Transverse speed of sound, Young's modulus and volume per atom across a set of crystals that contain nitrogen

Using UPET with PET-MAD-S 1.6, the transverse speed of sound, Young's modulus and volume per atom were calculated for 10 crystals that contain nitrogen, and the results are gathered in the table.

| crystal | structure | transverse speed of sound (km/s) | Young's modulus (GPa) | volume per atom (Å³) |
|---|---|---|---|---|
| Ti2VCN2 | C2 | 5.34 | 391.4 | 9.4 |
| GaAlN2 | R-3m | 5.43 | 423.7 | 8.8 |
| In6Sb2As2PN | Cm | 2.06 | 63.8 | 27.2 |
| Lu4PN3 | Pm-3m | 3.48 | 293.2 | 15.3 |
| Zr4Hf3N7 | Immm | 3.64 | 326.6 | 11.9 |
| La3ScN | Pm-3m | 1.97 | 58.7 | 27.1 |
| Ti2N | R-3m | 3.69 | 176.1 | 12.5 |
| Zr2HfNbN4 | P-6m2 | 4.36 | 420.2 | 11.5 |
| Y3ScGaInN6 | Cm | 2.92 | 142.1 | 13.0 |
| TaNb2VN4 | Pmm2 | 4.81 | 529.9 | 10.3 |

There is a general trend for the transverse speed of sound to be lower where the volume per atom is larger. Not every crystal follows this pattern. Compare In6Sb2As2PN and La3ScN, whose volume per atom values are 27.2 Å³ and 27.1 Å³, respectively. Although the volume per atom of In6Sb2As2PN is larger, its transverse speed of sound (2.06 km/s) is higher than that of La3ScN (1.97 km/s). Among these crystals, In6Sb2As2PN has the largest volume per atom at 27.2 Å³, while GaAlN2 has the smallest at 8.8 Å³.